The following table gathers calculated minimum direct gaps for 8 crystals of space group R-3 that contain oxygen. The calculations were performed in VASP 6.6.1 at the TPSS level. The geometries used here are those obtained from an earlier relaxation with PBE. It should be borne in mind that the mean atomic mass follows from the formula rather than from the calculations.

\begin{tabular}{lrr}
\hline
crystal & minimum direct gap (eV) & mean atomic mass (u) \\
\hline
CaSnO3 & 3.35 & 41.36 \\
SiSn3O8 & 1.18 & 42.68 \\
Ba2TaBiO6 & 2.68 & 76.06 \\
TaNbAg2O6 & 1.57 & 58.56 \\
MgSiO3 & 6.09 & 20.08 \\
AlGaO3 & 4.00 & 28.94 \\
Li2TaNbO6 & 2.95 & 38.37 \\
La4Ti3O12 & 3.08 & 46.91 \\
\hline
\end{tabular}

There is a general tendency for the minimum direct gap to be smaller in those crystals whose mean atomic mass is higher. The tendency does not hold for Ba2TaBiO6 and SiSn3O8. Although the mean atomic mass of Ba2TaBiO6 is higher (76.06 u as against 42.68 u), its minimum direct gap of 2.68 eV is larger than the 1.18 eV of SiSn3O8.